## Calculated maximum atomic spin moment and degree of spin polarisation near the Fermi level of crystals of space group P3m1 that contain sulfur

To get a feel for how such data can be read, we start from a table of 10 crystals of space group P3m1 that contain sulfur. Their maximum atomic spin moment and degree of spin polarisation near the Fermi level were calculated with r2SCAN in VASP. For these calculations we started from crystal structures that had been relaxed with PBE+D3(BJ). We should keep in mind that the mean atomic mass is fixed by the formula and is therefore not a calculated result.

| crystal | max. spin moment of an atom (μB) | mean atomic mass (u) | degree of spin polarisation (%) |
|---|---|---|---|
| Ti2VSe2S4 | 1.24 | 48.10 | 46 |
| VWSeS3 | 0.99 | 68.32 | 51 |
| ReMo2SeS5 | 0.71 | 68.60 | 66 |
| VSn2Se3S3 | 1.45 | 69.05 | 78 |
| TiWTeS3 | 0.53 | 75.91 | 60 |
| VReTeS3 | 0.86 | 76.82 | 5 |
| NbReSe2S2 | 0.52 | 83.53 | 19 |
| TiReSe3S | 0.53 | 83.84 | 47 |
| VWSe3S | 1.07 | 83.96 | 51 |
| ReWSe3S | 0.84 | 106.50 | 69 |

Of all the crystals listed, VSn2Se3S3 has the highest degree of spin polarisation near the Fermi level (78 %) and VReTeS3 the lowest (5 %). The maximum atomic spin moment and the degree of spin polarisation near the Fermi level do not seem to follow each other in any clear way for the crystals listed. Looking only at the maximum atomic spin moment, we could hardly tell TiWTeS3 (0.53 μB) from NbReSe2S2 (0.52 μB). Their degree of spin polarisation near the Fermi level, on the other hand, is clearly different, with 60 % and 19 %.